The table below lists the longitudinal speed of sound, elastic constant C33 and Poisson's ratio of 14 crystals that contain cobalt, which I calculated with PET-OMat-S in UPET.

```
crystal      structure  longitudinal speed of sound (km/s)  C33 (GPa)  Poisson's ratio
ZrInCoAu          P4mm                               3.371        124             0.41
CoPtRuSi6         P3m1                               5.651        198             0.38
CoAgAu4Sn6        P3m1                               3.060        123             0.37
Co3B             P-3m1                               5.866        339             0.36
Co3Ge2           P-6m2                               5.348        294             0.34
TiNbCoRu          P4mm                               5.771        277             0.33
CoCu         NiAs type                               5.390        290             0.32
Fe5Co2PdPt2     P4/mmm                               4.985        255             0.31
FeCo2Ni           P3m1                               5.327        301             0.30
LiMgCo12P8       P-6m2                               7.023        285             0.28
LaMnCoGe2        I-4m2                               4.668        129             0.27
TaCo2Rh         P4/mmm                               5.715        345             0.26
CoRhRu            I4mm                               6.008        350             0.23
MnFeCo2          I-4m2                               5.488        191             0.19
```

Sorting by longitudinal speed of sound roughly sorts by elastic constant C33 too, since higher longitudinal speeds of sound tend to come with higher elastic constants C33. An exception is CoPtRuSi6: its longitudinal speed of sound is higher than that of FeCo2Ni (5.651 km/s against 5.327 km/s), yet its elastic constant C33 is lower (198 GPa against 301 GPa). For CoCu I get a longitudinal speed of sound of 5.390 km/s and for MnFeCo2 one of 5.488 km/s, so nearly the same. Their elastic constants C33, 290 GPa and 191 GPa, are clearly apart.